The elastic constant C11, elastic constant C12 and longitudinal speed of sound of crystals that contain ruthenium from calculation

The following table gives 13 crystals that contain ruthenium together with their elastic constant C11, elastic constant C12 and longitudinal speed of sound, as obtained from SevenNet-l3i5 calculations run in SevenNet 0.13.0.

| crystal | structure | C11 (GPa) | C12 (GPa) | longitudinal speed of sound (km/s) |
|---|---|---|---|---|
| ScTaFeRu | P4mm | 263.26 | 124.2 | 4.380 |
| NiPtRu2 | P4/mmm | 287.98 | 222.2 | 4.830 |
| Al2Cu3Ru3 | R-3m | 257.39 | 140.7 | 4.891 |
| Ni6IrRuSi6Ge2 | R3 | 201.92 | 138.8 | 4.978 |
| PtRu5 | R32 | 362.70 | 236.6 | 5.300 |
| CoIrRu2 | I4/mmm | 358.01 | 261.7 | 5.428 |
| Ti2AlRu | P4/mmm | 192.16 | 147.9 | 5.592 |
| TiNbRu2 | P4/mmm | 273.16 | 209.9 | 5.633 |
| Ni4Ru5 | I4/mmm | 381.23 | 201.4 | 5.883 |
| BaRuO3 | cubic perovskite | 247.47 | 124.3 | 6.001 |
| RbLaRu2O6 | P4/mmm | 270.39 | 93.6 | 6.123 |
| TiRu | CsCl type | 352.88 | 184.4 | 6.262 |
| ZrRu3B2 | P6/mmm | 341.96 | 200.8 | 6.397 |

The elastic constant C11 follows the elastic constant C12 fairly well here. In most pairs of crystals, the one with the higher elastic constant C12 also has the higher elastic constant C11. Ti2AlRu and RbLaRu2O6 are an example that does not fit. Although the elastic constant C12 of Ti2AlRu is higher (147.9 GPa, versus 93.6 GPa for RbLaRu2O6), its elastic constant C11 is lower (192.16 GPa, versus 270.39 GPa).